**Table of density, formation energy and mean nearest-neighbour distance for crystals that contain nickel**

The table lists the density, formation energy and mean nearest-neighbour distance of 7 crystals that contain nickel. All values were calculated with SevenNet-0 in SevenNet 0.13.0.

| crystal | density (g/cm³) | formation energy (eV/atom) | mean nearest-neighbour distance (Å) |
|---|---|---|---|
| Al2GaNi2 (P3m1) | 5.778 | -0.561 | 2.4333 |
| Ni3Sn2S2 (R-3m) | 6.792 | -0.403 | 2.3432 |
| Ga4Ni3 (C2/m) | 7.438 | -0.345 | 2.4159 |
| MnFeNi (Cm) | 8.809 | 0.002 | 2.4031 |
| NiRu (P4/mmm) | 10.611 | 0.137 | 2.5996 |
| MnFe3CoNiPt2 (Pmm2) | 12.164 | -0.067 | 2.5310 |
| Fe2Ni3Pt3 (P4mm) | 13.975 | -0.029 | 2.5005 |

Where the density is higher, the formation energy is usually higher too. MnFe3CoNiPt2 and MnFeNi form an exception. MnFe3CoNiPt2 has the higher density of the two, with 12.164 g/cm³ against 8.809 g/cm³. Its formation energy, however, is lower, with -0.067 eV/atom against 0.002 eV/atom.